**On the density and volume per atom of elemental crystals**

Calculations with PBE+D4 in VASP yield the density and volume per atom of 7 elemental crystals, which the table collects.

| crystal | structure | density (g/cm³) | volume per atom (Å³) |
|---|---|---|---|
| I | Fmmm | 5.68 | 37.08 |
| Bi | R-3m | 10.09 | 34.40 |
| Se | R-3 | 5.25 | 25.00 |
| Zr | bcc | 6.78 | 22.36 |
| Ge | P6/mmm | 6.51 | 18.51 |
| Cu | Cmcm | 8.76 | 12.04 |
| C | diamond | 3.54 | 5.63 |

No crystal here exceeds I in volume per atom, and none falls below C. Between density and volume per atom, the values in the table reveal no clear connection. The density equals the mean atomic mass divided by the volume per atom. With the mass in u and the volume in Å³, multiplying the quotient by 1.6605 gives the density in g/cm³.